Below are 6 crystals that contain oxygen, each with its minimum optical phonon frequency, density and maximum zone-centre phonon frequency without LO shift as calculated with PET-OMAD-S in UPET.

```
crystal   structure  min. optical phonon at Γ (cm⁻¹)  density (g/cm³)  max. phonon at Γ, no LO shift (cm⁻¹)
Ca3CdO4        Cmmm                              105            4.615                                   457
SnO2           Pa-3                               96            7.501                                   625
Ca2VInO6     P4/mmm                             -399            4.608                                   869
GeO2         C222_1                              -62            3.547                                  1029
SiO2         C222_1                               43            2.163                                  1231
CO2          C222_1                             -126            3.085                                  1234
```

Ranking the crystals by density and by maximum zone-centre phonon frequency without LO shift gives broadly opposite orders, with a higher density usually meaning a lower maximum zone-centre phonon frequency without LO shift. SnO2 departs from this tendency: its density is higher than that of Ca3CdO4 (7.501 g/cm³ against 4.615 g/cm³), yet its maximum zone-centre phonon frequency without LO shift is higher (625 cm⁻¹ against 457 cm⁻¹). The density hardly separates Ca3CdO4 (4.615 g/cm³) from Ca2VInO6 (4.608 g/cm³), while the maximum zone-centre phonon frequency without LO shift does: 457 cm⁻¹ against 869 cm⁻¹.

Where the table shows a negative phonon frequency, the calculation has produced an imaginary frequency. This tells us that the structure is unstable in its present form.